This entry collects calculated values of the band gap and density for 7 crystals that contain chlorine. All calculations were carried out in VASP at the PBEsol level.

| crystal | band gap (eV) | density (g/cm³) |
|---|---|---|
| LiAuCl2 (Amm2) | 0.00 | 5.7 |
| ZrCl2 (fluorite) | 0.00 | 4.5 |
| NaInBrCl (P4mm) | 2.04 | 4.1 |
| Cs2Sn2BrCl5 (Cmmm) | 0.48 | 3.7 |
| CsClO4 (F-43m) | 5.54 | 3.2 |
| CsKGe2Cl6 (P4/mmm) | 0.53 | 3.2 |
| Na4BrCl3 (P4/mmm) | 3.00 | 2.7 |

The highest density in the table belongs to LiAuCl2 (5.7 g/cm³), the lowest to Na4BrCl3 (2.7 g/cm³). In general, a higher density goes together with a smaller band gap in this set, although the relation is not strict. An exception is NaInBrCl compared with Cs2Sn2BrCl5: its density is higher, 4.1 g/cm³ against 3.7 g/cm³, yet its band gap, 2.04 eV, is larger than the 0.48 eV of Cs2Sn2BrCl5. Separating the 3 crystals that contain caesium from the others gives mean density values of 3.4 g/cm³ and 4.2 g/cm³ respectively.